Computed values of the minimum direct gaps are given for 7 crystals that contain barium. We used HSE06 within VASP 6.6.1. The geometries come from an earlier relaxation with r2SCAN. We list the mean atomic mass for reference. It derives from the formula, not from the calculations.

```
crystal,minimum direct gap (eV),mean atomic mass (u)
BaTiSO2 (P4/mmm),1.80,50
BaMgC4 (Cmmm),3.46,35
BaSrGe (half-Heusler),0.57,99
Ba3ZrTi2O9 (Amm2),4.52,50
Ba2TiPbO6 (Fm-3m),2.90,63
Ba2TaAsO6 (Fm-3m),3.35,63
Ba2AgSb (Heusler),0.94,126
```

We observe an inverse trend between the mean atomic mass and the minimum direct gap. Exceptions may occur. Ba2TaAsO6 and BaTiSO2 run against this trend. Ba2TaAsO6 has the higher mean atomic mass (63 u against 50 u). Yet its minimum direct gap is larger (3.35 eV against 1.80 eV).